# Density, mean nearest-neighbour distance and formation energy computed for crystals of space group R3m that contain nitrogen

The table below lists the density, mean nearest-neighbour distance and formation energy of 14 crystals of space group R3m that contain nitrogen, calculated with PBE in VASP. The mean atomic mass is not a result of the calculations. It follows directly from the chemical formula.

\begin{tabular}{lrrrr}
\hline
crystal & mean atomic mass (u) & density (g/cm³) & mean nearest-neighbour distance (Å) & formation energy (eV/atom) \\
\hline
Ga4InN5 & 46.37 & 6.1 & 1.978 & -0.3001 \\
Al5As2P2N & 36.07 & 3.0 & 2.264 & -0.4880 \\
ZrHf2Nb2N5 & 70.41 & 10.3 & 2.236 & -1.4552 \\
Ga2PN & 46.11 & 4.7 & 2.089 & -0.1832 \\
MgRuN2 & 38.35 & 5.1 & 1.938 & -0.0163 \\
Ga2In3AsN4 & 61.49 & 6.2 & 2.140 & 0.0296 \\
Sc4InN5 & 36.47 & 4.1 & 2.118 & -1.2686 \\
Hf2Ti2CN3 & 63.34 & 9.7 & 2.198 & -1.5460 \\
Y3Sc4N7 & 38.90 & 5.0 & 2.332 & -1.7863 \\
Ga5As2P2N & 57.44 & 4.7 & 2.287 & -0.2228 \\
Hf2TaNbC2N2 & 85.36 & 12.3 & 2.241 & -1.1490 \\
HfTi2Nb2N5 & 53.01 & 8.4 & 2.182 & -1.4397 \\
B5As2P2N & 27.98 & 4.0 & 1.882 & -0.0634 \\
Ga2AsN & 57.09 & 5.4 & 2.117 & -0.0548 \\
\hline
\end{tabular}

Of all entries, Hf2TaNbC2N2 has the highest density (12.3 g/cm³) and Al5As2P2N the lowest (3.0 g/cm³). Crystals with a higher density tend to have a higher mean atomic mass as well. The trend does not hold for every pair. Ga4InN5 has the higher density (6.1 g/cm³ against 4.7 g/cm³), yet its mean atomic mass is lower than that of Ga5As2P2N (46.37 u against 57.44 u). Ga5As2P2N is less dense than Ga4InN5 even though its atoms are heavier. The reason is the volume per atom, 20.1 Å³ for Ga5As2P2N and 12.6 Å³ for Ga4InN5. Since density is mass over volume per atom, the larger volume decides the comparison. In the series B5As2P2N 4.0 g/cm³, Al5As2P2N 3.0 g/cm³, Ga5As2P2N 4.7 g/cm³, one element moves down a group of the periodic table, but the density does not change in one direction throughout. Volumes calculated with PBE are usually slightly larger than measured ones, so the densities come out slightly too low.